A computational survey of change in volume per atom and density of states near the Fermi level in point defects in crystals that contain silicon

The table below summarises the change in volume per atom and density of states near the Fermi level of 7 point defects in crystals that contain silicon. All values were obtained from LDA calculations performed in CP2K 2026.2.

| crystal | crystal structure | defect | change in volume (%) | DOS within 0.4 eV of the Fermi level (states/eV per atom) |
|---|---|---|---|---|
| Si5Sn3 | P3m1 | Mg-doped, cell of 32 atoms | 1.2 | 0.137 |
| FeCoSi | P-3m1 | 25% Ga, −1.2% biaxial strain in the (0001) plane | 0.7 | 0.678 |
| Ti3VSi2Ge2 | Pmmm | 12.5% Al, −1.6% biaxial strain in the (001) plane | 0.4 | 0.665 |
| Si3C2 | R3m | 6.25% B | 1.2 | 0.168 |
| Si4GeSn3 | P-43m | C-doped, cell of 32 atoms | -3.9 | 0.060 |
| Si2Ge5C | P3m1 | 20% In | 4.6 | 0.157 |
| Si4GeC | P3m1 | Sb-doped, cell of 24 atoms | 2.7 | 0.129 |

FeCoSi with 25% Ga shows the highest density of states near the Fermi level of the set (0.678 states/eV per atom). At the other end lies C-doped Si4GeSn3, with 0.060 states/eV per atom. The data provide no clear evidence of a correlation between the change in volume per atom and the density of states near the Fermi level. A mean density of states near the Fermi level of 0.151 states/eV per atom is obtained for the 3 crystals that contain carbon, as opposed to 0.385 states/eV per atom for the rest of the set.